Elastic constant C12 and lattice parameter a of crystals of space group Pm-3m that contain nitrogen

Below you'll find elastic constant C12 and lattice parameter a for 10 crystals of space group Pm-3m that contain nitrogen. These are calculated values. I used MACE with MACE-MPA-0.

| crystal | C12 (GPa) | a (Å) |
|---|---|---|
| Fe3ReN | 115.3 | 3.7568 |
| Nb3AlN4 | 198.9 | 4.4063 |
| Nb3InN4 | 202.0 | 4.5202 |
| Sc3InN4 | 104.4 | 4.5553 |
| YSc3N | 48.2 | 4.6280 |
| TiIn3N4 | 131.5 | 4.6306 |
| Lu3GaN4 | 102.1 | 4.6528 |
| Sc4C3N | 91.4 | 4.6532 |
| La3AlN | 39.8 | 5.0592 |
| La3GaN4 | 90.5 | 5.1589 |

Crystals with a higher elastic constant C12 mostly have a smaller lattice parameter a. It's a tendency, not a rule. The trend breaks for Nb3InN4 and Fe3ReN. Their elastic constants C12 are 202.0 GPa and 115.3 GPa, their lattice parameters a 4.5202 Å and 3.7568 Å. So Nb3InN4 has the higher elastic constant C12 but a larger lattice parameter a. Nb3InN4 has the highest elastic constant C12, at 202.0 GPa. La3AlN has the lowest, at 39.8 GPa.